# Table of maximum gap near the Fermi level and maximum atomic spin moment for point defects in crystals that contain sulfur

We calculate the maximum gap near the Fermi level and maximum atomic spin moment of 10 point defects in crystals that contain sulfur. We use PBE and run the calculations in VASP. The table below shows the results.

```
crystal,crystal structure,defect,max. gap near the Fermi level (eV),max. spin moment of an atom (μB)
MnS,I-4m2,"C interstitial, +2% biaxial strain in the (001) plane, cell of 33 atoms",0.20,4.19
MgZn2Cd3S6,Cm,"S-on-Cd antisite (site 3 of 3), cell of 24 atoms",0.34,0.59
Rb2TeS,P3,"Bi-doped, cell of 36 atoms",0.38,0.29
Na5CoSO2,P4/mmm,"B interstitial, cell of 37 atoms",0.68,1.76
AlGaS3,C2/m,"Ga vacancy, cell of 29 atoms",0.94,0.30
W2MoSe3S3,–,"11.1% I, sheet",1.02,0.59
Mo3Se2S4,–,"I-doped, sheet, cell of 27 atoms",1.12,0.51
Al2SeS,–,"Sb-doped, sheet, cell of 36 atoms",1.25,0.22
Al2S3,P6_1,"Al vacancy (5-fold site), cell of 29 atoms",1.42,0.30
CsGaS2,C2/c,"Cs interstitial, cell of 33 atoms",1.85,0.25
```

The maximum gap near the Fermi level and the maximum atomic spin moment tend to move in opposite directions. A larger maximum gap near the Fermi level usually goes with a smaller maximum atomic spin moment. An exception is W2MoSe3S3 with 11.1% I against Bi-doped Rb2TeS: W2MoSe3S3 with 11.1% I has the larger maximum gap near the Fermi level of the two (1.02 eV against 0.38 eV), yet its maximum atomic spin moment of 0.59 μB is larger than that of Bi-doped Rb2TeS (0.29 μB).